# Exercise: comparing band gaps across crystals that contain tellurium

We start from a table of 10 crystals that contain tellurium. The columns give the band gaps, which were obtained from PBE calculations run in CP2K. A relaxation with PBEsol provided the crystal structures for these calculations. Note the difference in kind here: the mean atomic mass comes from the formula alone, not from the calculations.

```json
[
  {"crystal": "Cs2TeSeO8", "structure": "I-4m2", "band gap (eV)": 0.00, "mean atomic mass (u)": 50.03},
  {"crystal": "Pd3PtTe4", "structure": "P-3m1", "band gap (eV)": 0.00, "mean atomic mass (u)": 128.09},
  {"crystal": "Cd2SnTeSe2", "structure": "P3m1", "band gap (eV)": 0.00, "mean atomic mass (u)": 104.85},
  {"crystal": "TaBiTe4", "structure": "Pmn2_1", "band gap (eV)": 0.00, "mean atomic mass (u)": 150.05},
  {"crystal": "Pd2TeSeS2", "structure": "P2_1", "band gap (eV)": 0.00, "mean atomic mass (u)": 80.59},
  {"crystal": "Sc2GeTe2S2", "structure": "I-4m2", "band gap (eV)": 0.18, "mean atomic mass (u)": 68.84},
  {"crystal": "Pb2TeS", "structure": "R-3m", "band gap (eV)": 0.47, "mean atomic mass (u)": 143.51},
  {"crystal": "YAgTe2", "structure": "P-42_1m", "band gap (eV)": 0.89, "mean atomic mass (u)": 112.99},
  {"crystal": "CsInTe3", "structure": "P2_1/c", "band gap (eV)": 1.04, "mean atomic mass (u)": 126.11},
  {"crystal": "Sr2MgTeO6", "structure": "C2/m", "band gap (eV)": 2.37, "mean atomic mass (u)": 42.31}
]
```

There is no obvious tendency linking band gap and mean atomic mass among these crystals. Splitting the table helps here. The 3 crystals that contain selenium average 0.00 eV in band gap, while the rest average 0.71 eV. As a rule, PBE underestimates band gaps compared with measurement. Calculations like these do not show whether all of these crystals can be made, and some of them exist only on paper.